For 14 crystals of four elements, the band gaps were calculated with HSE06@PBE, using GPAW. The results are given in the table below. The structures entering these calculations were taken from an earlier relaxation with r2SCAN. The mean atomic mass is not a result of the calculations, but follows directly from the formula.

| crystal | mean atomic mass (u) | band gap (eV) |
|---|---|---|
| Al2GaIn3N6 (P3m1) | 46.0 | 1.234 |
| NaGeNO (R3m) | 31.4 | 1.500 |
| AlGaAsP (P3m1) | 50.7 | 1.843 |
| ZnCdSnO4 (Pmma) | 51.5 | 2.112 |
| Rb2LiInCl6 (R-3m) | 50.5 | 4.762 |
| Hf2SiSnO8 (I-4m2) | 52.6 | 5.334 |
| BaSrZr2O6 (Imm2) | 50.3 | 5.351 |
| Mg3Zn4CdO8 (Pm) | 35.9 | 3.139 |
| MgZn2CdO4 (Pm) | 41.4 | 2.408 |
| Mg6TeSe3S2 (P3m1) | 47.9 | 2.144 |
| Mg2PbTe2Se (Imm2) | 98.3 | 1.819 |
| SrCaHf2O6 (Imm2) | 58.1 | 5.952 |
| AlGaAg2Te4 (I-4) | 102.9 | 1.497 |
| HfSi2GeO8 (P1) | 36.3 | 5.982 |

No clear connection between the band gap and the mean atomic mass can be seen among these crystals.